**Crystals that contain lithium and their computed band gap and density**

Below are band gap and density of 8 crystals that contain lithium. They come from PBE calculations run in VASP 6.6.1. Unlike the other columns, the mean atomic mass follows from the formula and was not calculated.

```
crystal,structure,band gap (eV),mean atomic mass (u),density (g/cm³)
LiInSn,half-Heusler,0.00,80.2,5.082
Li2ErIn,Heusler,0.00,74.0,5.810
CaLi4HgSn2,R-3m,0.00,63.2,4.997
Li2MgAg3,P-3m1,0.00,60.3,5.904
LiCuBr2,P4/mmm,0.15,57.6,4.733
LiScS2,P3m1,0.76,29.0,2.125
SrLi2TaNbO7,P4/mmm,1.61,40.6,5.556
Li6AsPO8,Pm,4.48,17.2,2.755
```

Sorting by the mean atomic mass roughly sorts the crystals by the band gap in reverse. One exception involves SrLi2TaNbO7 and LiScS2. Of the two, SrLi2TaNbO7 has the higher mean atomic mass, 40.6 u to 29.0 u. Its band gap, at 1.61 eV, is larger than the 0.76 eV of LiScS2.